Calculations with BLYP in Quantum ESPRESSO 7.5 gave the densities of states near the Fermi level listed here for 11 crystals that contain oxygen. Geometries were taken from a prior relaxation with PBE. The mean atomic mass is not a calculated result but follows from the formula.

```
crystal,structure,mean atomic mass (u),DOS within 0.2 eV of the Fermi level (states/eV per atom)
NbVCO,R3m,43,0.5
Nb2CO,P-6m2,53,0.1
LaRu2SbO6,R3,56,0.7
TiIrO3,R3c,58,0.6
AlRuBi2O6,P4/mmm,64,0.3
MgFeO3,R-3,26,0.6
LaRu2BiO6,R3,65,0.6
CaTiTeO2,P3m1,50,0.2
Ta2CO,P-6m2,97,0.0
VO2,P4_2/mnm,28,0.5
AlInO3,cubic perovskite,38,0.3
```

Within this table, the density of states near the Fermi level does not follow the mean atomic mass in any clear way. At 0.7 states/eV per atom, the density of states near the Fermi level of LaRu2SbO6 is the highest in the table. The lowest is that of Ta2CO, at 0.0 states/eV per atom.